**Computed net spin moment per atom, density of states near the Fermi level and degree of spin polarisation near the Fermi level of crystals that contain cobalt**

SIESTA calculations at the PBE level provide the net spin moment per atom, density of states near the Fermi level and degree of spin polarisation near the Fermi level listed here for 15 crystals that contain cobalt. Structures used here come from an earlier relaxation with PBEsol.

| crystal | net moment per atom (μB) | DOS within 0.2 eV of the Fermi level (states/eV per atom) | degree of spin polarisation (%) |
|---|---|---|---|
| Fe2Co3Ni (Pmm2) | 1.76 | 1.0 | 68 |
| Fe3CoPt2 (P3m1) | 1.69 | 1.1 | 59 |
| Fe5CoNi4 (P2/m) | 1.69 | 0.7 | 46 |
| Mn2Co2N (Cmmm) | 1.36 | 0.7 | 34 |
| Co5Ni4Ag (P3m1) | 1.13 | 1.0 | 69 |
| FeCoB (Ima2) | 1.03 | 0.6 | 19 |
| CoPt2Rh (C2/m) | 0.80 | 1.4 | 19 |
| Co2B (I4/mcm) | 0.65 | 1.0 | 50 |
| Co2NiRu3 (P-3m1) | 0.51 | 1.3 | 5 |
| CoNiPt4Ru2 (R-3m) | 0.49 | 1.4 | 21 |
| Sr2CrCoO6 (P4/mmm) | 0.37 | 0.6 | 18 |
| CoCu3 (I4/mmm) | 0.36 | 1.2 | 75 |
| AlCoAg (P3m1) | 0.36 | 0.8 | 48 |
| CoMo3 (Immm) | 0.33 | 1.0 | 22 |
| Ta4CoRuMo2 (R-3m) | 0.14 | 0.5 | 44 |

In these data, net spin moment per atom and degree of spin polarisation near the Fermi level do not appear to be related in any clear way. Of all entries, CoCu3 has the highest degree of spin polarisation near the Fermi level, at 75 %, and Co2NiRu3 the lowest, at 5 %. The 3 crystals that contain ruthenium have a mean degree of spin polarisation near the Fermi level of 23 %, the others one of 44 %.